Crystals of space group Cm, mean nearest-neighbour distance and minimum direct gap from calculation

This table gives mean nearest-neighbour distance and minimum direct gap for 11 crystals of space group Cm, all values calculated with PBEsol in VASP 6.6.1.

```
crystal        mean nearest-neighbour distance (Å)  minimum direct gap (eV)
In4I2BrCl                                     3.06                      0.9
AlGa5Sb6                                      2.65                      0.2
MgCd5TeSe5                                    2.63                      0.6
AlGa3As3P                                     2.41                      0.9
Al5Ga3As4P4                                   2.36                      0.4
Ga8AsP7                                       2.30                      0.8
Al3Ga2P4N                                     2.19                      1.1
Mg3Zn3Cd2O8                                   1.99                      0.6
AlGa7N8                                       1.93                      2.1
LuGaO3                                        1.88                      2.7
ZrSi2Ge4SnO16                                 1.87                      2.1
```

Among these crystals the mean nearest-neighbour distance is largest for In4I2BrCl (3.06 Å) and smallest for ZrSi2Ge4SnO16 (1.87 Å). Crystals with a larger mean nearest-neighbour distance generally have a smaller minimum direct gap. The tendency does not hold for In4I2BrCl and Al5Ga3As4P4: the mean nearest-neighbour distance of In4I2BrCl is larger (3.06 Å against 2.36 Å), while its minimum direct gap is larger (0.9 eV against 0.4 eV).